Below are minimum direct gap and volume per atom for 13 crystals that contain gallium. The values were computed with rSCAN, using VASP. Mean atomic mass: from the formula, not from the calculations.

```json
[
  {"crystal": "GaInP2 (P3m1)", "minimum direct gap (eV)": 1.0, "mean atomic mass (u)": 62, "volume per atom (Å³)": 22.9},
  {"crystal": "AlGaInN3 (P3m1)", "minimum direct gap (eV)": 1.1, "mean atomic mass (u)": 42, "volume per atom (Å³)": 12.4},
  {"crystal": "Ga2InAs3 (P3m1)", "minimum direct gap (eV)": 0.2, "mean atomic mass (u)": 80, "volume per atom (Å³)": 24.7},
  {"crystal": "AlGaInSb3 (P3m1)", "minimum direct gap (eV)": 0.2, "mean atomic mass (u)": 96, "volume per atom (Å³)": 31.2},
  {"crystal": "GaIn2P3 (P3m1)", "minimum direct gap (eV)": 0.9, "mean atomic mass (u)": 65, "volume per atom (Å³)": 23.8},
  {"crystal": "Ga5AsP4 (I-4m2)", "minimum direct gap (eV)": 1.7, "mean atomic mass (u)": 55, "volume per atom (Å³)": 20.7},
  {"crystal": "Ga3As2P (P3m1)", "minimum direct gap (eV)": 1.2, "mean atomic mass (u)": 65, "volume per atom (Å³)": 21.9},
  {"crystal": "Ga4As3P (Cm)", "minimum direct gap (eV)": 1.2, "mean atomic mass (u)": 67, "volume per atom (Å³)": 22.1},
  {"crystal": "Al3Ga2As3P2 (R3m)", "minimum direct gap (eV)": 1.7, "mean atomic mass (u)": 51, "volume per atom (Å³)": 21.8},
  {"crystal": "ScGa2InN4 (P2/m)", "minimum direct gap (eV)": 1.4, "mean atomic mass (u)": 44, "volume per atom (Å³)": 10.7},
  {"crystal": "GaHO2 (Pnma)", "minimum direct gap (eV)": 4.4, "mean atomic mass (u)": 26, "volume per atom (Å³)": 8.2},
  {"crystal": "SrGa2Se4 (Cccm)", "minimum direct gap (eV)": 2.3, "mean atomic mass (u)": 78, "volume per atom (Å³)": 27.2},
  {"crystal": "ScGaInN3 (P3m1)", "minimum direct gap (eV)": 2.2, "mean atomic mass (u)": 45, "volume per atom (Å³)": 11.1}
]
```

Crystals with a larger volume per atom mostly have a higher mean atomic mass as well. GaInP2 and Ga3As2P depart from this. The volume per atom of GaInP2 is larger (22.9 Å³ against 21.9 Å³), but its mean atomic mass is lower (62 u against 65 u).